# Computed defect formation energy and maximum shift of a host atom for a set of tin vacancies

This table gathers calculated values of the defect formation energy and maximum shift of a host atom for 20 tin vacancies. All of them come from PBEsol calculations run in VASP 6.6.1.

```
crystal     crystal structure                                       defect  defect formation energy (eV)  max. shift of a host atom (Å)
Si4Ge3Sn                   Cm                 Sn vacancy, cell of 31 atoms                           2.3                           0.59
ZnSnN2                    R3m                 Sn vacancy, cell of 27 atoms                           5.6                           0.30
BeCdSn2As4              I-42m                 Sn vacancy, cell of 31 atoms                           3.5                           0.40
SnPb2S3                 P-3m1                 Sn vacancy, cell of 23 atoms                           1.7                           0.07
BaSn2PbO6                Amm2                 Sn vacancy, cell of 29 atoms                           7.1                           0.85
SiSn                     P3m1   Sn vacancy (site 1 of 3), cell of 23 atoms                           2.2                           2.56
Si3Sn                     R3m                 Sn vacancy, cell of 27 atoms                           2.3                           0.76
Ti5Sn3               P6_3/mcm                 Sn vacancy, cell of 31 atoms                           3.7                           0.45
SiGeSn2O8                 I-4   Sn vacancy (8-fold site), cell of 23 atoms                          11.2                           0.30
Si2SnO6                    C2                 Sn vacancy, cell of 35 atoms                          12.1                           0.26
Si2Sn                  I4/mmm                 Sn vacancy, cell of 26 atoms                           1.0                           0.16
Hf2SnC               P6_3/mmc                 Sn vacancy, cell of 31 atoms                           2.6                           0.06
TiSn3O8                  Cmmm   Sn vacancy (site 1 of 2), cell of 23 atoms                          11.6                           0.54
TiSn3S8                  R-3m                 Sn vacancy, cell of 23 atoms                           1.9                           0.87
Si5Sn                    P3m1   Sn vacancy (site 1 of 2), cell of 35 atoms                           1.2                           0.80
Zr6AlSn                  Pm-3                 Sn vacancy, cell of 31 atoms                           4.1                           0.02
ZrTiSn2S8                C2/m                 Sn vacancy, cell of 23 atoms                           2.3                           0.87
SnO2                 I4_1/amd                 Sn vacancy, cell of 29 atoms                          12.3                           0.63
TiFe2Sn               Heusler                 Sn vacancy, cell of 31 atoms                           5.0                           0.11
Zr2NiPtSn2                R3m  Sn vacancy (10-fold site), cell of 23 atoms                           4.9                           0.09
```

Among all entries, the Sn vacancy in SiSn shows the largest maximum shift of a host atom and the Sn vacancy in Zr6AlSn the smallest maximum shift of a host atom, with values of 2.56 Å and 0.02 Å respectively. Sorting the table by defect formation energy does not bring the maximum shift of a host atom into any recognisable order. All defects are treated as neutral, with energies given for atoms exchanged with the pure elements.